**Table of crystals that contain lead with their minimum direct gaps**

I calculated the minimum direct gaps for 14 crystals that contain lead with PBEsol, using FLEUR, and put the results in the table below. Before these calculations, the structures had been relaxed with LDA, which is another method. The mean atomic mass column comes straight from the formula, not from the calculations.

```
crystal	mean atomic mass (u)	minimum direct gap (eV)
SrZr2PbO6 (Fm-3m)	57.3	3.2
CdPbSe2 (R3m)	119.4	1.6
SrHf2PbO6 (Fm-3m)	74.8	3.3
BaZr2PbO6 (Cm)	62.3	3.8
Pb4Te2SeS (C2/m)	149.4	0.3
PbTiO3 (cubic perovskite)	60.6	1.5
CdPbTe2 (R3m)	143.7	1.4
CsPbBr3 (cubic perovskite)	116.0	1.2
SrTi2PbO6 (Fm-3m)	48.7	2.0
CsPbBr2Cl (P4/mmm)	107.1	1.3
BaZr2PbO6 (P4/mmm)	62.3	3.5
CsPbBr3 (I4/mcm)	116.0	1.5
BaTi2PbO6 (Fm-3m)	53.6	2.0
Pb4Te2SeS (R3m)	149.4	0.3
```

There is a general tendency for the mean atomic mass to be lower where the minimum direct gap is larger, with some exceptions. BaZr2PbO6 (Cm) doesn't fit that tendency. Its minimum direct gap is larger than that of SrTi2PbO6 (3.8 eV against 2.0 eV), yet its mean atomic mass is higher (62.3 u against 48.7 u). Averaged over the 3 crystals that contain zirconium, the minimum direct gap is 3.5 eV, compared with 1.5 eV for the others. Look at SrTi2PbO6 2.0 eV, SrZr2PbO6 3.2 eV, SrHf2PbO6 3.3 eV: one element changes down a group, and the minimum direct gap increases every time.